Films with (010) faces that contain sulfur: calculated ionisation energy, surface energy and band gap

For 16 films with (010) faces that contain sulfur, the ionisation energy, surface energy and band gap were calculated with PBE using Quantum ESPRESSO 7.5, and the results are collected in the following table.

```
crystal          crystal structure    film  ionisation energy (eV)  surface energy (J/m²)  band gap (eV)
SnPb2SeS2(010)                  Cm   6.4 Å                    4.48                   0.37           0.64
CuSbS2(010)                   Pnma   5.7 Å                    4.96                   0.28           0.82
SnS(010)                      Pnma  10.1 Å                    5.11                   0.38           0.94
Na2Bi2TeS3(010)                 Cm  10.4 Å                    4.72                   0.43           0.94
Ag2GeS3(010)                Cmc2_1  10.6 Å                    5.63                   0.20           0.95
Zn3Te2S(010)                    Cm  18.9 Å                    5.12                   0.22           1.15
Cd3TeSeS(010)                 Imm2   6.6 Å                    5.35                   0.27           1.23
TaTlS3(010)                   Pnma   3.5 Å                    6.36                   0.15           1.26
Zn5Te2SeS2(010)               Imm2   6.2 Å                    5.11                   0.31           1.36
ZnCdHgS3(010)                   Cm   6.1 Å                    5.84                   0.31           1.53
Sn2Pb3S5(010)                 C2/m   4.2 Å                    4.80                   0.14           1.60
Zn4TeSeS2(010)                  Cm  10.1 Å                    5.66                   0.28           1.90
Cd4Se3S(010)                    Cm   4.3 Å                    5.95                   0.21           2.15
GaInS3(010)                     Cm   3.8 Å                    6.20                   0.27           2.26
Zn4SeS3(010)                    Cm   7.8 Å                    5.99                   0.37           2.26
BaCSNCl(010)                P2_1/m   7.0 Å                    5.54                   0.26           3.80
```

Sorting the crystals by band gap reveals a general tendency for the ionisation energy to be higher where the band gap is larger. A counterexample is provided by BaCSNCl(010), whose band gap of 3.80 eV is larger than the 1.26 eV of TaTlS3(010), while its ionisation energy of 5.54 eV is lower than that of TaTlS3(010), which is 6.36 eV.

The same kind of departure appears for Sn2Pb3S5(010) and Ag2GeS3(010). The band gap is larger for Sn2Pb3S5(010) than for Ag2GeS3(010) (1.60 eV and 0.95 eV), and yet the ionisation energy of Sn2Pb3S5(010) is lower (4.80 eV, compared with 5.63 eV). At 6.36 eV, the ionisation energy of TaTlS3(010) is highest among these crystals, and at 4.48 eV, that of SnPb2SeS2(010) is lowest. The 3 crystals that contain tin have a mean ionisation energy of 4.80 eV, while the mean for the remaining crystals is 5.57 eV.